Crystals of three elements: elastic constant C44, elastic constant C13 and minimum optical phonon frequency

For 9 crystals of three elements, the elastic constant C44, elastic constant C13 and minimum optical phonon frequency were calculated with SevenNet-0+D3(BJ), using SevenNet 0.13.0, and the results are collected in the following table.

```json
[
  {"crystal": "Al4BiSb3 (P-4m2)", "C44 (GPa)": 19.6, "C13 (GPa)": 44.5, "min. optical phonon at Γ (cm⁻¹)": 45.23},
  {"crystal": "Ga2TeSe (P-6m2)", "C44 (GPa)": 7.0, "C13 (GPa)": 11.5, "min. optical phonon at Γ (cm⁻¹)": 17.07},
  {"crystal": "CdHg4S5 (I-4m2)", "C44 (GPa)": 13.5, "C13 (GPa)": 51.9, "min. optical phonon at Γ (cm⁻¹)": 15.17},
  {"crystal": "Ca2NF (P-3m1)", "C44 (GPa)": 6.7, "C13 (GPa)": 14.9, "min. optical phonon at Γ (cm⁻¹)": 47.93},
  {"crystal": "Zn2PI (R3m)", "C44 (GPa)": 0.3, "C13 (GPa)": 11.4, "min. optical phonon at Γ (cm⁻¹)": 34.97},
  {"crystal": "Bi3SbSe6 (R3m)", "C44 (GPa)": 16.7, "C13 (GPa)": 36.3, "min. optical phonon at Γ (cm⁻¹)": 18.09},
  {"crystal": "GeSn2Se6 (P-31m)", "C44 (GPa)": 3.2, "C13 (GPa)": 9.3, "min. optical phonon at Γ (cm⁻¹)": 39.52},
  {"crystal": "AlIn4P5 (R3m)", "C44 (GPa)": 24.5, "C13 (GPa)": 45.2, "min. optical phonon at Γ (cm⁻¹)": 40.04},
  {"crystal": "CdHg4Te5 (I-4m2)", "C44 (GPa)": 10.8, "C13 (GPa)": 37.2, "min. optical phonon at Γ (cm⁻¹)": 10.52}
]
```

In general, a higher elastic constant C13 goes together with a higher elastic constant C44. An exception is CdHg4S5. Its elastic constant C13 of 51.9 GPa exceeds the 44.5 GPa of Al4BiSb3, but its elastic constant C44, 13.5 GPa, is lower than that of Al4BiSb3, 19.6 GPa. The elastic constant C13 is highest for CdHg4S5, at 51.9 GPa, and lowest for GeSn2Se6, at 9.3 GPa.